Each row of the table is one of 10 point defects in crystals that contain germanium, and the columns give the outward shift of the neighbours, defect formation energy and maximum shift of a host atom. These values were obtained by calculation with SevenNet-l3i5 in SevenNet.

| crystal | crystal structure | defect | mean outward shift of neighbours (Å) | defect formation energy (eV) | max. shift of a host atom (Å) |
|---|---|---|---|---|---|
| Si2GeN4 | P2_1/m | Si vacancy (site 1 of 2), cell of 27 atoms | 0.170 | 11.0 | 0.25 |
| SiGeSn2O8 | Cmmm | Sn vacancy, cell of 23 atoms | 0.052 | 9.6 | 0.17 |
| Ti3GeO8 | C2/m | Ge vacancy, cell of 47 atoms | 0.190 | 9.2 | 0.22 |
| Ge3N4 | I-43d | Ge vacancy, cell of 27 atoms | 0.048 | 8.2 | 0.06 |
| Si3GeSn2N8 | Pm | Sn vacancy (site 2 of 2), cell of 27 atoms | 0.069 | 7.2 | 0.21 |
| ThGeSe | I4/mmm | Th vacancy, cell of 29 atoms | 0.010 | 3.4 | 0.15 |
| GeSe2 | – | Se-on-Ge antisite, sheet, cell of 36 atoms | 0.085 | 1.6 | 0.09 |
| Si4Ge5Sn | Cm | Ge vacancy (site 5 of 5), cell of 29 atoms | -0.470 | 1.4 | 1.88 |
| SiGe4Sn3 | P3m1 | Sn vacancy (site 3 of 3), cell of 31 atoms | -0.359 | 1.2 | 0.36 |
| SiGe | Pm | Ge-on-Si antisite (site 4 of 4), cell of 32 atoms | 0.045 | 0.0 | 0.05 |

If you look for a link between outward shift of the neighbours and maximum shift of a host atom here, you will not find a clear one. Of all the crystals listed, the Ge vacancy in Si4Ge5Sn has the largest maximum shift of a host atom and the Ge-on-Si antisite in SiGe the smallest maximum shift of a host atom, with 1.88 Å and 0.05 Å. The defect energies are for neutral defects, with atoms exchanged with the pure elements.